**Distance to the site's neighbours and maximum gap near the Fermi level for a set of point defects in crystals that contain oxygen**

For 9 point defects in crystals that contain oxygen, I calculated the distance to the site's neighbours and maximum gap near the Fermi level with r2SCAN in the unnamed code. The results are in the table below.

| crystal | crystal structure | defect | mean distance to neighbours (Å) | max. gap near the Fermi level (eV) |
|---|---|---|---|---|
| BaMoO4 | I4_1/a | 25% Sr | 2.6731 | 4.411 |
| Li2O | Pnma | 12.5% P | 2.4581 | 2.074 |
| SnO2 | Pbcn | 3.12% F | 2.2285 | 1.798 |
| Sr4SnO6 | R-3c | In-doped, cell of 44 atoms | 2.1762 | 3.671 |
| LiTaO3 | R3c | 12.5% Te | 2.0346 | 2.210 |
| Ta2O5 | Cmmm | Ti-doped, +0.8% biaxial strain in the (001) plane, cell of 42 atoms | 2.0032 | 2.622 |
| GeO2 | P4_2/mnm | Ta-doped, cell of 48 atoms | 1.9828 | 2.464 |
| In2O3 | R-3c | Ge-doped, cell of 40 atoms | 1.9670 | 1.604 |
| InBO3 | R-3c | F-doped, cell of 40 atoms | 1.4378 | 3.115 |

I see no clear relation between the maximum gap near the Fermi level and the distance to the site's neighbours in this table. In the table, BaMoO4 with 25% Sr has the largest maximum gap near the Fermi level and Ge-doped In2O3 the smallest maximum gap near the Fermi level, with values of 4.411 eV and 1.604 eV respectively.